Computed gap between filled and empty levels, maximum atomic spin moment and distance to the site's neighbours for a set of point defects in crystals that contain silicon

In what follows, 9 point defects in crystals that contain silicon are compared by their gap between filled and empty levels, maximum atomic spin moment and distance to the site's neighbours, all calculated with PBE in Quantum ESPRESSO.

```
crystal    crystal structure                      defect  gap between filled and empty levels (eV)  max. spin moment of an atom (μB)  mean distance to neighbours (Å)
TiSiO4                    C2                     12.5% F                                      0.02                              0.33                             1.77
Sc2Si2O7                C2/m  Sb-doped, cell of 33 atoms                                      0.61                              0.17                             1.98
Mg2SiGeN4                 Pc  Bi-doped, cell of 32 atoms                                      0.16                              0.21                             2.22
ZrHfSi2O8              I-4m2  Bi-doped, cell of 36 atoms                                      0.54                              0.28                             2.07
Ru4Si3Ge                  R3  Mn-doped, cell of 32 atoms                                      0.00                              1.10                             2.70
MgSiN2                Pna2_1                       25% B                                      0.00                              0.15                             1.61
Mg4SiGeO8               P3m1                    12.5% Ag                                      0.00                              0.45                             2.34
HfSi2SnO8              I-4m2                     12.5% B                                      0.28                              0.16                             1.50
Si2GeO6                   C2                    16.7% Al                                      0.02                              0.15                             1.76
```

On average, the maximum atomic spin moment is 0.48 μB for the 4 crystals that contain germanium, against 0.22 μB for the rest. A larger distance to the site's neighbours is, for the most part, accompanied by a larger maximum atomic spin moment. One exception is Bi-doped Mg2SiGeN4: its distance to the site's neighbours is larger than that of TiSiO4 with 12.5% F (2.22 Å against 1.77 Å), yet its maximum atomic spin moment, 0.21 μB, is smaller than that of TiSiO4 with 12.5% F, 0.33 μB.